The elastic constant C44 and Debye temperature listed here for 15 crystals of three elements are calculated values (PBE, VASP).

```
crystal         structure  C44 (GPa)  elastic Debye temperature (K)
YSc4N5               I4/m     150.57                         794.61
MgTiO3   cubic perovskite      71.04                         730.85
CaTa2O6             Fm-3m      71.39                         554.99
Al3As2N             I-4m2      56.58                         451.78
HfNiSi       half-Heusler      88.56                         406.16
TaWMo2            Heusler      97.09                         371.93
TiTaSi2              R-3m      96.75                         336.94
Y2ZnRh             P4/mmm      31.21                         255.04
K2NiF6              Fm-3m      10.17                         244.13
Zn2TeSe               R3m      21.23                         238.15
CsAlS2              Fd-3m      23.03                         222.37
AuPS4                 I-4      17.94                         200.12
YCdPd        half-Heusler      13.58                         188.68
MgHfAs2             I-42d      15.36                         170.53
NaAuHg              P-6m2       9.25                         114.06
```

YSc4N5 has the highest elastic constant C44 in the table (150.57 GPa), and NaAuHg has the lowest elastic constant C44 (9.25 GPa). Sorting by Debye temperature roughly sorts by elastic constant C44 as well, with higher elastic constants C44 mostly among crystals of higher Debye temperature. The tendency fails for MgTiO3 compared with TaWMo2. Its Debye temperature is higher (730.85 K against 371.93 K), but its elastic constant C44 is lower (71.04 GPa against 97.09 GPa). The same deviation occurs for Al3As2N and TiTaSi2. With 451.78 K against 336.94 K, Al3As2N has the higher Debye temperature, yet its elastic constant C44 of 56.58 GPa is lower than the 96.75 GPa of TiTaSi2.